The table lists 8 crystals of space group P2_1/m that contain germanium with their band gaps, calculated with MS2 in VASP. Prior to these calculations, all structures had been relaxed with PBEsol. The mean atomic mass is not a calculated result. It follows from the formula.

```
crystal,mean atomic mass (u),band gap (eV)
Ge2SnN4,46,1.37
Ni2SiGe,55,0.00
Ge2SiN4,33,3.06
NiPtGe2,100,0.00
Pt2SiGe,123,0.00
PtIrSiGe,122,0.00
GeSnO4,43,1.67
Si2GeN4,26,3.92
```

Crystals with a higher mean atomic mass mostly have a smaller band gap.